The table below lists the volume per atom and minimum direct gap of 10 crystals of space group R-3m that contain oxygen. All values were calculated with RPBE in SIESTA 5.4.2.

| crystal | volume per atom (Å³) | minimum direct gap (eV) |
|---|---|---|
| KBiO2 | 18.89 | 1.68 |
| KSbO2 | 17.93 | 1.40 |
| KAsO2 | 15.54 | 1.57 |
| KScO2 | 14.54 | 4.15 |
| Hf2Sn3O10 | 11.66 | 1.32 |
| Zr3Hf2O10 | 11.34 | 3.65 |
| AlCuO2 | 10.51 | 2.61 |
| Hf2Ti3O10 | 10.30 | 1.57 |
| Mg3ZnO4 | 10.15 | 3.08 |
| LiCoO2 | 8.47 | 0.92 |

In these data, the volume per atom and the minimum direct gap appear unrelated. The volume per atom is largest for KBiO2 (18.89 Å³). It is smallest for LiCoO2 (8.47 Å³).